Computed distance to the site's neighbours and change in volume per atom of point defects in crystals that contain niobium

Using MACE at the MACE-MPA-0+D3(BJ) level, we obtain the distance to the site's neighbours and change in volume per atom of 13 point defects in crystals that contain niobium, listed in the table.

```
crystal	crystal structure	defect	mean distance to neighbours (Å)	change in volume (%)
KNbO3	R3m	W-doped, cell of 35 atoms	1.890	-1.2
Nb2O5	C2/c	5% V	1.943	-0.7
MgNb2O6	P-42_1m	Ir-doped, cell of 36 atoms	1.975	-0.6
NbCuO3	R-3c	Mo-doped, cell of 40 atoms	2.076	0.0
TaNbO5	Pmn2_1	N-doped, cell of 28 atoms	2.031	0.3
Nb2AsP	Pc	Hf-doped, cell of 32 atoms	2.584	0.7
NbAlO4	C2/m	As-doped, cell of 48 atoms	2.466	0.8
NaLiNb2O6	R3	Hg-doped, cell of 40 atoms	2.433	2.3
TaNbV2O10	Pm	10% N	1.589	2.5
Ta3NbO10	Cm	S-doped, cell of 28 atoms	2.415	2.7
Nb4Ag2O11	R3c	Cl-doped, cell of 34 atoms	2.603	3.7
LiNbO3	R3c	Se-doped, cell of 40 atoms	2.451	4.0
Li16Nb2N8O	R-3	Pb-doped, cell of 27 atoms	2.778	16.8
```

- The table shows a tendency for the change in volume per atom to increase with the distance to the site's neighbours.
- A case that does not fit is the comparison of Mo-doped NbCuO3 (distance to the site's neighbours 2.076 Å, change in volume per atom 0.0 %) with TaNbV2O10 with 10% N (distance to the site's neighbours 1.589 Å, change in volume per atom 2.5 %), where the larger distance to the site's neighbours is accompanied by a smaller change in volume per atom.
- Another exception concerns Hf-doped Nb2AsP and S-doped Ta3NbO10. The distance to the site's neighbours of Hf-doped Nb2AsP reaches 2.584 Å, while that of S-doped Ta3NbO10 is 2.415 Å, but the change in volume per atom of Hf-doped Nb2AsP is smaller at 0.7 % compared with 2.7 % for S-doped Ta3NbO10.
- For the 3 crystals that contain lithium, the mean distance to the site's neighbours is 2.554 Å, compared with 2.157 Å for the rest.